# Data for point defects in crystals that contain silicon: change in volume per atom and maximum gap near the Fermi level

In the table below, 8 point defects in crystals that contain silicon are listed together with their change in volume per atom and maximum gap near the Fermi level, which were calculated with HSE06 using the unnamed plane-wave code.

```
crystal    crystal structure                      defect  change in volume (%)  max. gap near the Fermi level (eV)
MgGa2SiN4              I-42m  Ge-doped, cell of 40 atoms                  0.41                               3.975
Si2N2O                Cmc2_1                    6.25% Ru                  1.65                               2.869
SiN2                    Pa-3  Co-doped, cell of 48 atoms                  0.35                               2.695
HfSiO4              I4_1/amd  Rh-doped, cell of 48 atoms                 -0.31                               2.482
CdAg2SiS4             Pmn2_1  Ga-doped, cell of 32 atoms                  0.62                               2.129
SiC                      R3m                     12.5% O                  1.79                               0.877
BaSi2                   Pnma  Pt-doped, cell of 24 atoms                 -0.54                               0.577
Ca3SiO                  Imma  Bi-doped, cell of 40 atoms                  0.90                               0.537
```

The smallest change in volume per atom is obtained for Pt-doped BaSi2, with -0.54 %, and the largest for SiC with 12.5% O, with 1.79 %. The change in volume per atom and the maximum gap near the Fermi level do not appear to be related in any clear way here.